We calculated the bulk modulus and maximum zone-centre phonon frequency without LO shift of 14 crystals that contain zirconium with SevenNet-0, using SevenNet. The results are listed below. The mean atomic mass was obtained from the formula and is not an output of the runs.

```
crystal            bulk modulus (GPa)  max. phonon at Γ, no LO shift (cm⁻¹)  mean atomic mass (u)
Zr3Au4 (R-3)                   138.70                                155.56                   152
ZrHfCr2W2 (Imm2)               198.02                                198.24                   124
Zr2VW3 (Cmmm)                  208.56                                296.46                   131
ZrNbSi4 (Amm2)                 146.55                                362.42                    49
ZrTiSi2 (Pmn2_1)               137.94                                370.67                    49
Zr2Hf2C (P4/mmm)               134.84                                464.76                   110
ZrHfCu6B (P4mm)                137.03                                477.66                    74
Zr2Hf3N5 (R-3m)                271.43                                488.46                    79
Zr2HfN3 (P-3m1)                267.58                                489.32                    67
ZrHf2N2 (R3m)                  176.66                                557.35                    95
Zr4CN (P2/c)                   155.97                                579.15                    65
ZrMnO3 (R3c)                   142.33                                681.04                    39
ZrGeSn2O8 (Cmm2)               182.53                                739.95                    44
Zr2SiSnO8 (I-4m2)              183.35                                900.77                    38
```

The bulk modulus is highest for Zr2Hf3N5, at 271.43 GPa, and lowest for Zr2Hf2C, at 134.84 GPa. Knowing the bulk modulus of a crystal in this table tells little about its maximum zone-centre phonon frequency without LO shift.